# Volume per atom, minimum optical phonon frequency and Young's modulus for crystals of space group C2/m that contain tungsten

The following table gives volume per atom, minimum optical phonon frequency and Young's modulus for 17 crystals of space group C2/m that contain tungsten. These are calculated values, obtained with UPET at the PET-OMat-S level.

| crystal | volume per atom (Å³) | min. optical phonon at Γ (cm⁻¹) | Young's modulus (GPa) |
|---|---|---|---|
| W3Mo5N8 | 10.1 | 88.41 | 545.2 |
| TiAl6W | 15.4 | 147.87 | 216.2 |
| WMo5N6 | 10.1 | 127.52 | 536.7 |
| VW2Si6 | 13.4 | 125.26 | 358.6 |
| Ta4WMo3N8 | 10.5 | 59.13 | 519.2 |
| In2WMoAs2 | 18.3 | 57.14 | 128.6 |
| TiW4 | 16.1 | 122.76 | 241.0 |
| W6C5 | 11.0 | 96.20 | 445.2 |
| ZrW3N4 | 10.9 | -188.10 | 228.0 |
| W6Mo | 16.1 | 97.78 | 359.5 |
| Hf2WMoN4 | 11.0 | -154.84 | 411.9 |
| TaW2Si6 | 14.0 | 124.36 | 361.6 |
| NiWSi4 | 14.4 | 87.53 | 159.7 |
| Re2W5 | 15.9 | 78.91 | 350.6 |
| NbW2Si6 | 14.0 | 124.03 | 359.7 |
| W3Si4Ge2 | 14.3 | 106.81 | 344.6 |
| CrAl8W | 15.1 | 92.14 | 163.6 |

A higher Young's modulus tends to go with a smaller volume per atom, although not in every case. W6Mo and ZrW3N4 are an exception: the Young's modulus of W6Mo is higher (359.5 GPa against 228.0 GPa), but its volume per atom of 16.1 Å³ is larger than that of ZrW3N4 (10.9 Å³). The comparison of TiW4 with NiWSi4 also runs counter to the pattern. The Young's modulus is higher for TiW4 (241.0 GPa against 159.7 GPa), whereas the volume per atom of TiW4 is larger (16.1 Å³ against 14.4 Å³). Averaged over the 5 crystals that contain nitrogen, the volume per atom is 10.5 Å³. For the others the mean is 14.8 Å³. In the table of phonon frequencies, a negative value denotes an imaginary frequency. Where one appears, the structure is not stable in this form. Calculations of this kind do not show whether all of these crystals can be made, and some exist only on paper.